The table below lists the shear modulus and transverse speed of sound of 17 crystals that contain lanthanum, calculated with SevenNet-0 in SevenNet.

```
crystal            shear modulus (GPa)  transverse speed of sound (km/s)
LaCeB4C4 (P4/m)                  73.23                               3.7
La2ScAlO6 (C2/m)                 65.75                               3.3
LaAlO3 (R-3c)                    59.96                               3.1
La2LuY3O9 (Cm)                   46.54                               2.7
LaYP2O8 (I-4m2)                  41.61                               3.1
La2ZrPbO6 (R-3)                  39.68                               2.4
La2TiPbO6 (R-3)                  36.18                               2.3
LaGa2Ag3O6 (C2/m)                33.31                               2.2
La3YTe4O4 (C2)                   29.15                               2.1
La2BC3 (Amm2)                    27.89                               2.3
LaYTe2O2 (Aea2)                  27.48                               2.1
LaScHf2O7 (C2/c)                 25.65                               2.1
LaScAl4 (F-43m)                  24.20                               2.5
La2SnPbO2 (P4mm)                 15.49                               1.5
LaZn (CsCl type)                 13.51                               1.5
LaNbSe4 (C2/c)                   13.38                               1.6
SrLa3Bi2 (Immm)                   8.58                               1.1
```

- Across the table, the shear modulus is usually higher where the transverse speed of sound is higher.
- The tendency does not hold for LaScAl4 and LaGa2Ag3O6: LaScAl4 has the higher transverse speed of sound of the two, 2.5 km/s against 2.2 km/s, but its shear modulus, 24.20 GPa, is lower than that of LaGa2Ag3O6, 33.31 GPa.
- For the 3 crystals that contain aluminium, the mean shear modulus comes to 49.97 GPa, whereas the other crystals average 30.83 GPa.
- The highest shear modulus belongs to LaCeB4C4 (73.23 GPa), the lowest to SrLa3Bi2 (8.58 GPa).